## Calculated mean nearest-neighbour distance and surface energy for films with (11-20) faces

Logged here are 14 films with (11-20) faces with their mean nearest-neighbour distance and surface energy, computed at the PBE level using GPAW.

<table>
<tr><th>crystal</th><th>crystal structure</th><th>film</th><th>mean nearest-neighbour distance (Å)</th><th>surface energy (J/m²)</th></tr>
<tr><td>IrSn(11-20)</td><td>NiAs type</td><td>4.0 Å</td><td>2.5918</td><td>1.409</td></tr>
<tr><td>CoAg(11-20)</td><td>WC type</td><td>6.8 Å</td><td>2.4955</td><td>1.012</td></tr>
<tr><td>Ge2SnTe2Se(11-20)</td><td>P3m1</td><td>8.4 Å</td><td>2.7409</td><td>0.214</td></tr>
<tr><td>Pb2TeSe(11-20)</td><td>R-3m</td><td>6.8 Å</td><td>3.0721</td><td>0.448</td></tr>
<tr><td>CoAuAs2(11-20)</td><td>P-3m1</td><td>5.8 Å</td><td>2.4104</td><td>0.774</td></tr>
<tr><td>K2BrCl(11-20)</td><td>R-3m</td><td>9.2 Å</td><td>3.1217</td><td>0.226</td></tr>
<tr><td>NaBiS2(11-20)</td><td>R-3m</td><td>6.1 Å</td><td>2.7876</td><td>0.608</td></tr>
<tr><td>SiSnC2(11-20)</td><td>P3m1</td><td>8.4 Å</td><td>1.9534</td><td>1.592</td></tr>
<tr><td>AlAgO2(11-20)</td><td>R-3m</td><td>5.8 Å</td><td>1.8897</td><td>1.032</td></tr>
<tr><td>AlGa2As3(11-20)</td><td>P3m1</td><td>10.2 Å</td><td>2.4745</td><td>0.616</td></tr>
<tr><td>GaSb(11-20)</td><td>wurtzite</td><td>8.8 Å</td><td>2.6626</td><td>0.381</td></tr>
<tr><td>MnB2(11-20)</td><td>P6/mmm</td><td>4.5 Å</td><td>1.8770</td><td>2.450</td></tr>
<tr><td>CaGa2(11-20)</td><td>P6/mmm</td><td>10.8 Å</td><td>2.7887</td><td>0.968</td></tr>
<tr><td>TaNbC2(11-20)</td><td>R-3m</td><td>7.9 Å</td><td>2.1545</td><td>3.233</td></tr>
</table>

The highest surface energy in the table belongs to TaNbC2(11-20) (3.233 J/m²), and the lowest to Ge2SnTe2Se(11-20) (0.214 J/m²). Surface energy and mean nearest-neighbour distance broadly run against each other here: a higher surface energy usually comes with a smaller mean nearest-neighbour distance. Compare IrSn(11-20) and CoAuAs2(11-20). Although IrSn(11-20) has the higher surface energy (1.409 J/m², with 0.774 J/m² for CoAuAs2(11-20)), its mean nearest-neighbour distance is larger, at 2.5918 Å against 2.4104 Å. Surface energy hardly separates CoAg(11-20) from AlAgO2(11-20) (1.012 J/m² and 1.032 J/m²), whereas mean nearest-neighbour distance does so clearly (2.4955 Å and 1.8897 Å).